### Crystals of space group P4/mmm: volume per atom and density

For 21 crystals of space group P4/mmm, the volume per atom and density were calculated with PBE in VASP and collected in the table below. The mean atomic mass was not a calculated result. It followed directly from the chemical formula.

```
crystal,volume per atom (Å³),density (g/cm³),mean atomic mass (u)
La2S,40.1,4.3,103.3
Sb2Te4O,33.5,5.5,110.0
LiBi3,32.4,8.1,158.5
SrCr,32.3,3.6,69.8
Y5ZnTl2Sn,31.5,6.1,115.3
LaPdSb4,29.1,7.0,122.1
Ta2SiI2,26.5,8.1,128.8
Ta5Br3,24.0,9.9,143.1
Sc5Al,23.0,3.0,42.0
NbAl2,21.4,3.8,49.0
NaCu,18.3,3.9,43.3
TaAl5B,16.3,4.8,46.7
Mg2C3,16.1,1.7,16.9
NbIr,16.0,14.8,142.6
Ti3Pd5,15.7,8.9,84.5
NiGe,13.2,8.3,65.7
Be4Se,12.4,3.1,23.0
Al4CoNi3,12.0,5.9,42.9
AlCo,11.6,6.2,43.0
Mn2C,9.9,6.8,40.6
C3N,8.2,2.5,12.5
```

The highest density was calculated for NbIr, at 14.8 g/cm³, and the lowest density for Mg2C3, at 1.7 g/cm³. The crystals with the higher mean atomic mass generally also had the higher density. The tendency did not hold for SrCr and Mn2C. With a higher mean atomic mass (69.8 u against 40.6 u), SrCr nevertheless had the lower density of the two (3.6 g/cm³ against 6.8 g/cm³). The lower density of SrCr compared with Mn2C came from the larger volume per atom of SrCr, 32.3 Å³ against 9.9 Å³. This outweighed its heavier atoms. Averaged over the 3 crystals that contain carbon, the density was 3.7 g/cm³, and over the rest 6.4 g/cm³.